**Crystals of space group P-3m1: densities of states near the Fermi level**

For 13 crystals of space group P-3m1, I calculated densities of states near the Fermi level with PBEsol in GPAW 26.7.0, and the table collects them. The crystal structures had been relaxed with PBE before these calculations. Mean atomic mass in the table comes from the formula, not from the calculations.

```
crystal   mean atomic mass (u)  DOS within 0.2 eV of the Fermi level (states/eV per atom)
GeSn2                      103                                                       0.11
CaAl2Ge2                    48                                                       0.12
Al3NiCu2                    44                                                       0.21
GePb2                      162                                                       0.23
Ta2NbC3                     82                                                       0.31
Ta2VC3                      75                                                       0.40
Cu3Bi2                     122                                                       0.41
Ag3Bi2                     148                                                       0.44
Ti2NbN3                     38                                                       0.45
Au3Bi2                     202                                                       0.48
MgAu2C2                     88                                                       0.53
Hf2NbO6                     61                                                       0.70
CrRe2                      141                                                       1.11
```

For GeSn2 the density of states near the Fermi level is 0.11 states/eV per atom, the lowest in the set, whereas CrRe2 reaches 1.11 states/eV per atom, the highest. Density of states near the Fermi level and mean atomic mass show no clear relation here.